**Crystals that contain oxygen and their calculated volume per atom and degree of spin polarisation near the Fermi level**

Calculations with r2SCAN in VASP give the volume per atom and degree of spin polarisation near the Fermi level listed below for 8 crystals that contain oxygen.

| crystal | volume per atom (Å³) | degree of spin polarisation (%) |
|---|---|---|
| SrNiO2 (P4/mmm) | 12.95 | 63 |
| MgCu3O4 (Amm2) | 12.05 | 73 |
| LaCoO3 (cubic perovskite) | 11.09 | 81 |
| BaSrRu2O6 (Imm2) | 12.61 | 83 |
| CaRhO3 (Cmcm) | 11.15 | 99 |
| LaAl2FeO6 (P4/mmm) | 10.11 | 99 |
| SrMgZrVO6 (F-43m) | 12.34 | 100 |
| BaY2FeO6 (R-3) | 14.82 | 100 |

In this set of crystals, the degree of spin polarisation near the Fermi level does not follow the volume per atom in any recognizable way.